### Table of effective hole mass, band gap and effective electron mass for crystals of space group P6_3/mmc

Listed are 8 crystals of space group P6_3/mmc with their effective hole mass, band gap and effective electron mass, all calculated with PBEsol as implemented in VASP.

| crystal | hole mass (mₑ) | band gap (eV) | electron mass (mₑ) |
|---|---|---|---|
| Li3N | 1.2 | 1.19 | 0.33 |
| CaHfO3 | 1.6 | 3.68 | 0.46 |
| SrHfO3 | 1.6 | 3.66 | 0.57 |
| ScInS3 | 0.3 | 0.94 | 1.06 |
| LiS | 0.8 | 0.98 | 0.52 |
| YAlO3 | 1.2 | 3.60 | 0.40 |
| PbS | 0.3 | 1.29 | 0.26 |
| LiAlS2 | 0.8 | 1.85 | 0.50 |

The table gives no sign of a systematic relation between effective electron mass and band gap. The effective electron masses span 0.26 mₑ (PbS) to 1.06 mₑ (ScInS3).